Volume per atom, Poisson's ratio, transverse speed of sound and Young's modulus of crystals of space group I4/mmm

Given below are volume per atom, Poisson's ratio, transverse speed of sound and Young's modulus of 10 crystals of space group I4/mmm, as calculated with PET-OMat-S using UPET 0.3.1.

| crystal | volume per atom (Å³) | Poisson's ratio | transverse speed of sound (km/s) | Young's modulus (GPa) |
|---|---|---|---|---|
| FeP | 12.2 | 0.42 | 2.5 | 104.84 |
| V2W | 14.3 | 0.41 | 1.9 | 115.77 |
| Ni3Ru2Si10 | 14.1 | 0.39 | 2.6 | 100.39 |
| K3Co2Cl7 | 25.6 | 0.31 | 2.1 | 29.57 |
| Al7CuRu8 | 13.5 | 0.29 | 3.4 | 249.53 |
| Zr2Hf3N5 | 11.8 | 0.27 | 3.5 | 336.78 |
| ZrHf2TiN4 | 11.3 | 0.27 | 3.7 | 346.69 |
| Al2Ru | 14.0 | 0.24 | 4.2 | 265.85 |
| HfTa2C3 | 11.6 | 0.23 | 3.7 | 463.17 |
| MnNi4 | 10.8 | 0.18 | 3.2 | 221.01 |

The largest volume per atom is found for K3Co2Cl7 (25.6 Å³), the smallest for MnNi4 (10.8 Å³). A tendency is seen: as the volume per atom rises, the Young's modulus mostly falls. Against this trend, the Young's modulus of Zr2Hf3N5 (336.78 GPa) is higher than that of MnNi4 (221.01 GPa), even though the volume per atom of Zr2Hf3N5 (11.8 Å³) is larger than that of MnNi4 (10.8 Å³).